We calculated the work function, surface energy and mean nearest-neighbour distance of 9 films that contain hafnium with PBE in the unnamed code, and the table collects the results.

\begin{tabular}{lrrrrr}
\hline
crystal & crystal structure & film & work function (eV) & surface energy (J/m²) & mean nearest-neighbour distance (Å) \\
\hline
HfTiMo2C4(010) & C2/m & 4.7 Å & 4.0 & 2.9 & 2.0789 \\
HfWN2(11-20) & P-6m2 & 7.4 Å & 4.2 & 2.3 & 2.1229 \\
HfTaC2(11-20) & R-3m & 9.7 Å & 3.7 & 3.5 & 2.1775 \\
ZrHf3CN3(11-20) & R3m & 8.1 Å & 3.2 & 2.9 & 2.1859 \\
Hf2TiCN2(001) & I4/mmm & 13.7 Å & 2.4 & 1.0 & 2.1929 \\
HfTiSbP(11-20) & P6\_3mc & 5.6 Å & 4.2 & 1.5 & 2.4839 \\
HfTiSi4(010) & Amm2 & 7.2 Å & 4.5 & 1.9 & 2.4982 \\
HfSi2(110) & Cmcm & 14.3 Å & 3.2 & 1.8 & 2.5376 \\
HfAl(11-20) & WC type & 6.1 Å & 3.3 & 1.4 & 2.8440 \\
\hline
\end{tabular}

The highest surface energy belongs to HfTaC2(11-20), at 3.5 J/m². The lowest belongs to Hf2TiCN2(001), at 1.0 J/m². Crystals with a larger mean nearest-neighbour distance mostly have a lower surface energy. HfSi2(110) and Hf2TiCN2(001) go against this tendency: HfSi2(110) has the larger mean nearest-neighbour distance (2.5376 Å against 2.1929 Å), yet its surface energy, 1.8 J/m², is higher than that of Hf2TiCN2(001), 1.0 J/m². ZrHf3CN3(11-20) and Hf2TiCN2(001) show that a similar mean nearest-neighbour distance need not mean a similar surface energy. The mean nearest-neighbour distances are 2.1859 Å and 2.1929 Å, the surface energies 2.9 J/m² and 1.0 J/m².